**Crystals of three elements, with volume per atom, minimum direct gap and formation energy**

For each of 9 crystals of three elements, volume per atom, minimum direct gap and formation energy are given. These were obtained with rev-vdW-DF2, run in CP2K 2026.2.

```
crystal           volume per atom (Å³)  minimum direct gap (eV)  formation energy (eV/atom)
Cs3RbF4 (Im-3m)                  23.14                     5.92                      −2.677
CsLiCl2 (P4/nmm)                 28.24                     5.26                      −2.081
Cs3RbBr4 (Im-3m)                 38.63                     4.13                      −2.089
YAlN2 (R-3m)                     11.56                     2.10                      −1.489
WMo3S8 (P-6m2)                   18.12                     1.55                      −1.038
Sc3GaN4 (Pm)                     12.93                     1.28                      −1.598
Sr2ZnN2 (I4/mmm)                 19.25                     0.73                      −0.743
Pb2SeS (P4/nmm)                  29.07                     0.38                      −0.650
Sb2Te2S (R3m)                    30.15                     0.21                      −0.189
```

The volume per atom ranges from 11.56 Å³ for YAlN2 to 38.63 Å³ for Cs3RbBr4. No clear relation between the minimum direct gap and the volume per atom is seen in this table. A mean volume per atom of 14.58 Å³ is found for the 3 crystals that contain nitrogen, against 27.89 Å³ for the rest.